For 16 point defects in crystals that contain ruthenium, we calculated the change in volume per atom, distance to the site's neighbours and density of states near the Fermi level with PBE, using VASP 6.6.1. The results are collected in the table that follows.

```
crystal     crystal structure                                           defect  change in volume (%)  mean distance to neighbours (Å)  DOS within 0.4 eV of the Fermi level (states/eV per atom)
LaRu3B2                P6/mmm                                            25% Y                 −0.83                           3.1683                                                      0.719
Al4Ni2AgRu               R-3m                                         6.25% Si                 −0.38                           2.7265                                                      0.315
Pt2Ru3                 I4/mmm  25% Pd, −0.8% biaxial strain in the (001) plane                 −0.27                           2.7711                                                      1.130
GaRu3                P6_3/mmc                       Al-doped, cell of 24 atoms                 −0.15                           2.6898                                                      1.311
ScRu3C                  Pm-3m                                         12.5% Hf                 −0.01                           2.8623                                                      0.632
ScRuP                   P-62m                                         11.1% Hf                  0.03                           2.8129                                                      0.395
TaCo2Ru                P4/mmm                                         12.5% Pd                  0.25                           2.6620                                                      1.084
Sr2RuSnO6                I4/m                                          8.33% N                  0.37                           1.9803                                                      0.417
Al4NiCu2Ru               Cmmm                                         12.5% Pd                  0.60                           2.7578                                                      0.379
Al4CuRu                P4/mmm                                           25% Pt                  0.92                           2.6295                                                      0.367
NiRu                     R-3m                       Pt-doped, cell of 32 atoms                  1.14                           2.6546                                                      1.478
AlRu                CsCl type                                         6.25% Nb                  1.20                           2.6417                                                      0.706
Al6Co5Ru               P4/mmm                       Ir-doped, cell of 24 atoms                  1.66                           2.5482                                                      0.389
Ir3RuO8                  Cmmm                       Sb-doped, cell of 24 atoms                  1.70                           2.0315                                                      0.452
CuRu3                   P-6m2                                           25% Ag                  2.25                           2.7405                                                      0.786
RuBiO3                    R3c                                          16.7% P                 12.81                           2.2263                                                      0.569
```

The largest change in volume per atom belongs to RuBiO3 with 16.7% P (12.81 %), while LaRu3B2 with 25% Y has the smallest (−0.83 %). As a rule of thumb, the change in volume per atom runs against the distance to the site's neighbours here. A crystal whose distance to the site's neighbours is larger mostly has a change in volume per atom that is smaller. Compare CuRu3 with 25% Ag and Sr2RuSnO6 with 8.33% N: the distance to the site's neighbours is larger for CuRu3 with 25% Ag (2.7405 Å, against 1.9803 Å), while the change in volume per atom is larger (2.25 %, against 0.37 %).